The values of mean nearest-neighbour distance, degree of spin polarisation near the Fermi level, density and net spin moment per atom in this table are calculated, not measured. They come from PBE runs in VASP 6.6.1 for 10 crystals that contain cobalt.

```
crystal,structure,mean nearest-neighbour distance (Å),degree of spin polarisation (%),density (g/cm³),net moment per atom (μB)
CoO,rock salt,2.1216,76.0,6.5,1.4
La2CoO4,I4/mmm,2.1497,64.2,7.1,0.2
Fe4Co,R-3m,2.4541,6.0,8.1,2.4
GaFe2Co,Heusler,2.4962,59.9,8.3,1.5
FeCo,C2/m,2.4447,65.8,8.4,2.2
FeCoNi,Imm2,2.4738,72.4,8.6,1.6
Co2Ru3,P-3m1,2.4099,31.5,10.2,0.5
Ti2Co5NiW2,P4/mmm,2.5418,9.7,10.5,0.5
CoCu6Pt,P-6m2,2.5759,60.7,10.6,0.2
CoPt,CsCl type,2.6088,86.5,15.4,1.2
```

The density and the mean nearest-neighbour distance tend to rise together. Some crystals do not follow this. Co2Ru3 has a higher density than GaFe2Co, at 10.2 g/cm³ against 8.3 g/cm³. Yet its mean nearest-neighbour distance is smaller, at 2.4099 Å against 2.4962 Å. The mean nearest-neighbour distance is largest for CoPt, with 2.6088 Å. It is smallest for CoO, with 2.1216 Å.